Table of band gap and effective hole mass for crystals that contain silicon

I calculated the band gap and effective hole mass of 9 crystals that contain silicon with PBE, using CP2K, and collected the results in the following table. The atomic positions and cell shapes came from an earlier relaxation with PBEsol. The mean atomic mass was not calculated in the runs. It was worked out from the chemical formula.

```
crystal                band gap (eV)  hole mass (mₑ)  mean atomic mass (u)
Hf3Si2GeSn2O16 (Pmm2)            2.1             1.7                 48.24
SiGe2SnO8 (Imm2)                 1.6             1.5                 35.00
HfTi2SiO8 (Pmm2)                 1.7             1.9                 35.86
Si2GeSnO8 (C2)                   3.5             3.1                 31.29
Si9Sn (Imm2)                     0.3             0.3                 37.15
Si5SnC6 (Cm)                     0.9             0.6                 27.60
SiGeO4 (P6_3)                    4.4             2.1                 27.45
Si8GeSn3 (P1)                    0.4             0.2                 54.45
Si7GeC8 (P3m1)                   2.2             0.6                 22.83
```

I found that a larger effective hole mass usually went together with a larger band gap. HfTi2SiO8 and Si7GeC8 went against this. With 1.9 mₑ, HfTi2SiO8 had a larger effective hole mass than Si7GeC8, which had 0.6 mₑ. Even so, the band gap of HfTi2SiO8, 1.7 eV, was smaller than that of Si7GeC8, 2.2 eV. SiGeO4 came out with the largest band gap, 4.4 eV, and Si9Sn with the smallest band gap, 0.3 eV.